This table contains 10 crystals that contain molybdenum and their product of resistivity and mean free path and longitudinal speed of sound, each calculated with PBEsol in the unnamed code.

\begin{tabular}{lrrr}
\hline
crystal & structure & resistivity × mean free path (×10⁻¹⁶ Ω m²) & longitudinal speed of sound (km/s) \\
\hline
AlCo2Mo & P4/mmm & 12.73 & 7.131 \\
MoSiGe & Fdd2 & 36.93 & 6.508 \\
NbAlMo2 & P4/mmm & 9.68 & 6.128 \\
TiCuMo & P4/nmm & 11.16 & 6.113 \\
Cu2Mo & P6/mmm & 7.91 & 5.839 \\
ZrTa2MoSi2 & Fmm2 & 20.82 & 5.807 \\
TaWMo2 & Heusler & 7.32 & 5.505 \\
TaNbMo2 & Heusler & 6.52 & 5.493 \\
TaNbMo2 & Cmmm & 6.93 & 5.393 \\
AgMo3 & P4/mmm & 8.52 & 5.342 \\
\hline
\end{tabular}

Where the product of resistivity and mean free path is larger, the longitudinal speed of sound is usually higher as well. The tendency does not hold for ZrTa2MoSi2 and NbAlMo2. Although ZrTa2MoSi2 has the larger product of resistivity and mean free path, 20.82 ×10⁻¹⁶ Ω m² compared with 9.68 ×10⁻¹⁶ Ω m², its longitudinal speed of sound of 5.807 km/s is lower than the 6.128 km/s of NbAlMo2.